The table below collects the mean nearest-neighbour distance, bulk modulus, formation energy and Young's modulus for 11 crystals that contain selenium. Every value comes from a MACE-MPA-0+D3(BJ) calculation carried out in MACE.

```
crystal	structure	mean nearest-neighbour distance (Å)	bulk modulus (GPa)	formation energy (eV/atom)	Young's modulus (GPa)
BiSb3Te4Se2	Pm	2.99	34	-0.241	45.44
NbAu3Se4	P-43m	2.56	30	-0.243	29.71
Sb4Te2SeS3	Pm	2.66	26	-0.246	20.14
Bi2Sb6Te6Se5S	Pm	2.92	36	-0.254	43.92
BiSbTe2Se	P2/m	3.01	34	-0.272	45.84
Sb2SeS2	Pnma	2.57	30	-0.353	35.98
Bi2TeSeS	Pm	2.89	31	-0.365	39.89
Sb8SeS11	Pm	2.55	29	-0.379	38.28
Bi4TeSe2S3	P2/m	2.83	37	-0.393	41.50
InCuSeS	Cc	2.37	66	-0.476	55.18
ZnBe3TeSe2S	Cm	2.23	81	-0.643	100.15
```

Of all entries, ZnBe3TeSe2S has the highest Young's modulus, at 100.15 GPa, while Sb4Te2SeS3 has the lowest Young's modulus, at 20.14 GPa. Across the table, crystals with a higher bulk modulus tend to have a higher Young's modulus as well, although the trend is not strict. One departure from this trend is Bi4TeSe2S3: its bulk modulus of 37 GPa is higher than that of BiSbTe2Se (34 GPa), yet its Young's modulus, 41.50 GPa, is lower than the 45.84 GPa of BiSbTe2Se.

Not every crystal here is known to be makeable, since calculations of this kind do not settle that question, and some exist only on paper.